Computed mean nearest-neighbour distance and band gap for a set of crystals of space group R-3m

The following values of mean nearest-neighbour distance and band gap for 16 crystals of space group R-3m are calculated, not measured. The calculations used r2SCAN+D3(BJ) as implemented in VASP. Unlike the other columns, the mean atomic mass is fixed by the formula and was not calculated.

| crystal | mean nearest-neighbour distance (Å) | mean atomic mass (u) | band gap (eV) |
|---|---|---|---|
| MgCl2 | 2.4905 | 32 | 6.5 |
| RbLaO2 | 2.5867 | 64 | 3.9 |
| ZnCN2 | 1.4617 | 26 | 2.5 |
| ZrNCl | 2.3363 | 47 | 2.1 |
| MgCdS2 | 2.6285 | 50 | 2.0 |
| Rb2KAu3Sb2 | 3.0461 | 131 | 1.3 |
| InS | 2.5221 | 73 | 1.2 |
| HfSe2 | 2.6627 | 112 | 0.7 |
| Sb2TeSe2 | 2.8729 | 106 | 0.5 |
| Mg4SiGe | 2.7257 | 33 | 0.4 |
| TaSe2 | 2.5915 | 113 | 0.0 |
| Sb | 2.9198 | 122 | 0.0 |
| BSb | 2.0079 | 66 | 0.0 |
| As4Te3 | 2.7723 | 97 | 0.0 |
| Mo2N | 2.1416 | 69 | 0.0 |
| As | 2.5152 | 75 | 0.0 |

Rb2KAu3Sb2 has the largest mean nearest-neighbour distance in the table, at 3.0461 Å, while ZnCN2 has the smallest, at 1.4617 Å. There is a broad tendency for the mean nearest-neighbour distance and the mean atomic mass to rise together, with some exceptions.

Compare Mg4SiGe and As: the mean nearest-neighbour distance is larger for Mg4SiGe (2.7257 Å as opposed to 2.5152 Å), yet the mean atomic mass of Mg4SiGe is lower, at 33 u against 75 u. Comparing MgCl2 with BSb gives a further exception. Although the mean nearest-neighbour distance is larger for MgCl2 (2.4905 Å) than for BSb (2.0079 Å), the mean atomic mass of MgCl2 (32 u) is lower than that of BSb (66 u).